Results for crystals of space group P4/mmm: elastic constant C13 and density

Calculated elastic constant C13 and density are given for 13 crystals of space group P4/mmm. The calculations used SevenNet-0 and were run in SevenNet 0.13.0.

```
crystal      C13 (GPa)  density (g/cm³)
Ti2Nb2Co5Ni      167.0            7.951
YGaN2            136.0            6.119
BaHfAl2O6        130.5            7.184
Zn2PdPt          128.9           12.271
Zr2CN            126.0            6.785
NiCu2Ag          122.0            9.294
SrZrTi2O6        111.7            5.182
KLaHf2O6         102.4            7.459
TiTaPb2O6        101.9            9.288
CsYTi2O6         101.3            5.502
MnAl2Ru           92.3            6.492
InAg2Au           80.8           11.566
ZrHfAsC           42.6            9.032
```

Of the crystals listed, Zn2PdPt has the highest density, at 12.271 g/cm³, and SrZrTi2O6 the lowest, at 5.182 g/cm³. Sorting the crystals by elastic constant C13 gives no systematic ordering of the density. TiTaPb2O6 (elastic constant C13 101.9 GPa) and CsYTi2O6 (elastic constant C13 101.3 GPa) are nearly matched in elastic constant C13. Their densities, 9.288 g/cm³ and 5.502 g/cm³, are not. The results say nothing about whether every crystal listed can be produced. Some of them exist only on paper.